## Crystals that contain aluminium and their elastic constant C44, Young's modulus and Debye temperature

The calculations used PET-OMat-S in UPET and cover 21 crystals that contain aluminium. For each, the table gives the elastic constant C44, Young's modulus and Debye temperature.

```
crystal              C44 (GPa)  Young's modulus (GPa)  elastic Debye temperature (K)
ZrHfAlPd (F-43m)           4.3                      9                          76.50
Al5Co3Rh2 (P-6m2)         15.6                     90                         323.24
AlBAsN (P3m1)             65.4                    232                         677.51
CaAl2C2 (P-3m1)          101.3                    243                         820.89
TiTaAl3Co3 (P-4m2)        78.9                    155                         392.05
HfTaAlC (P-3m1)          112.6                    254                         412.46
Nb2Al3Ni (P6_3/mmc)      106.6                    261                         564.86
AlInAg2Te4 (I-4)          20.4                     39                         170.62
Al4Co2RhRu (I4/mmm)      121.7                    281                         567.41
Hf2AlCu (P4/mmm)          69.3                    120                         265.39
Mn2Al (I4/mmm)           173.7                    322                         650.08
TaAlCoCu (P4mm)          118.1                    193                         376.22
Al2Ga2InP5 (I-4m2)        56.0                    110                         416.81
AlIn4As3P2 (R3m)          25.8                     74                         273.93
ZrHfAlAsTe2 (P-4m2)       62.7                    132                         305.38
Al6Ni2Ru (P-3m1)          33.4                     97                         379.09
AlMoN2 (P-3m1)           199.5                    485                         851.02
AlGa4Co5 (P4/mmm)        108.6                    176                         410.53
Al2Ru (I4/mmm)           154.5                    266                         573.72
Al4InN5 (R-3m)           144.8                    378                         852.68
Al3CoAg (P3m1)            64.0                    155                         452.05
```

The Debye temperature is highest for Al4InN5 and lowest for ZrHfAlPd. On the whole, the Debye temperature and the Young's modulus rise together, with a higher Debye temperature mostly matching a higher Young's modulus. Al2Ga2InP5 and TaAlCoCu run against this tendency. Al2Ga2InP5 has the higher Debye temperature of the two (416.81 K against 376.22 K), yet its Young's modulus is lower (110 GPa against 193 GPa). Whether all of these crystals can be made is not settled by such calculations. Some of them exist only on paper.